**Minimum optical phonon frequency, mean nearest-neighbour distance and maximum zone-centre phonon frequency without LO shift across crystals that contain lead**

Here are 10 crystals that contain lead, each with its minimum optical phonon frequency, mean nearest-neighbour distance and maximum zone-centre phonon frequency without LO shift as calculated with PBE in SIESTA.

| crystal | structure | min. optical phonon at Γ (cm⁻¹) | mean nearest-neighbour distance (Å) | max. phonon at Γ, no LO shift (cm⁻¹) |
|---|---|---|---|---|
| Sr2HfPbO6 | P4/mmm | -139.94 | 2.2621 | 734.29 |
| Ca3CdPt3Pb | R-3m | -86.92 | 2.9508 | 269.65 |
| GePbSe4 | Cmmm | -79.81 | 2.6471 | 179.16 |
| ZnPb2Se2S | I-4m2 | -34.63 | 2.7215 | 230.07 |
| Ti2SnPbO6 | R-3 | 18.53 | 2.0128 | 637.00 |
| BaHf2PbO6 | Pmm2 | 30.09 | 2.2079 | 712.77 |
| TiTaPb2O6 | P4/mmm | 39.64 | 2.1609 | 616.00 |
| BaPtPb | P-6m2 | 48.30 | 3.0893 | 123.19 |
| ZnPbSeS | Pmm2 | 48.79 | 2.5693 | 234.17 |
| Ca3PbO | Pm-3m | 86.75 | 2.6407 | 278.51 |

- By mean nearest-neighbour distance, BaPtPb comes out on top with 3.0893 Å and Ti2SnPbO6 at the bottom with 2.0128 Å.
- Crystals with a higher maximum zone-centre phonon frequency without LO shift tend to have a smaller mean nearest-neighbour distance.
- Sr2HfPbO6 and Ti2SnPbO6 go against this. Sr2HfPbO6 has the higher maximum zone-centre phonon frequency without LO shift (734.29 cm⁻¹ against 637.00 cm⁻¹), yet its mean nearest-neighbour distance is larger (2.2621 Å against 2.0128 Å).

Read any negative entry as an imaginary frequency. A mode like that tells us this form of the structure is not stable.